## Table of mean nearest-neighbour distance and surface energy for films with (111) faces

The table below lists the mean nearest-neighbour distance and surface energy of 7 films with (111) faces. All values were calculated with PBE in Quantum ESPRESSO 7.5.

```
crystal	crystal structure	film	mean nearest-neighbour distance (Å)	surface energy (J/m²)
Mo(111)	bcc	4.6 Å	2.47	2.98
Ta(111)	bcc	12.5 Å	2.75	2.73
HfRh3(111)	Cu3Au type	6.8 Å	2.73	2.16
Cu3Pt(111)	Cu3Au type	6.5 Å	2.60	1.41
Pd(111)	fcc	4.5 Å	2.79	1.37
Ag3Au(111)	Cu3Au type	9.6 Å	2.91	0.75
Ag2O(111)	Pn-3m	8.3 Å	2.09	0.48
```

We see no clear trend connecting the mean nearest-neighbour distance to the surface energy here.